Calculated surface energy and mean nearest-neighbour distance for 17 films that contain indium (SevenNet-0, SevenNet 0.13.0).

| crystal | crystal structure | film | surface energy (J/m²) | mean nearest-neighbour distance (Å) |
|---|---|---|---|---|
| GaInO3(100) | C2/m | 12.9 Å | 0.37 | 1.9275 |
| NaInF4(11-20) | R-3m | 3.9 Å | 0.21 | 2.1087 |
| AlIn2Sb3(100) | I-4m2 | 4.5 Å | 0.30 | 2.7412 |
| InSb(10-10) | wurtzite | 15.9 Å | 0.29 | 2.8467 |
| AlInSbP(11-20) | P3m1 | 8.5 Å | 0.28 | 2.5226 |
| Zr3AlIn2(110) | P4/mmm | 4.4 Å | 1.37 | 2.9973 |
| InCuSe2(110) | I-42d | 4.1 Å | 0.24 | 2.4438 |
| GaInSbP(11-20) | P3m1 | 6.3 Å | 0.27 | 2.5220 |
| In2O3(010) | Pbcn | 11.1 Å | 1.13 | 2.1395 |
| AlIn2As2N(100) | Imm2 | 5.8 Å | 0.44 | 2.2928 |
| GaIn4As5(100) | Imm2 | 8.6 Å | 0.40 | 2.5890 |
| GaIn2P3(100) | Imm2 | 4.0 Å | 0.49 | 2.4028 |
| InN(10-10) | wurtzite | 12.3 Å | 1.11 | 2.1367 |
| AlGaIn3P5(11-20) | R3m | 4.0 Å | 0.49 | 2.4079 |
| In3Sb2As(11-20) | P-3m1 | 6.2 Å | 0.38 | 2.8807 |
| GaInSb2(11-20) | P3m1 | 6.7 Å | 0.29 | 2.7162 |
| ScInSe2(11-20) | R3m | 9.6 Å | 0.42 | 2.7151 |

Sorting by mean nearest-neighbour distance does not put the surface energy in any recognisable order. Although NaInF4(11-20) and In2O3(010) are close in mean nearest-neighbour distance, at 2.1087 Å and 2.1395 Å, their surface energies of 0.21 J/m² and 1.13 J/m² are well apart. Range of mean nearest-neighbour distance: from 1.9275 Å for GaInO3(100) up to 2.9973 Å for Zr3AlIn2(110).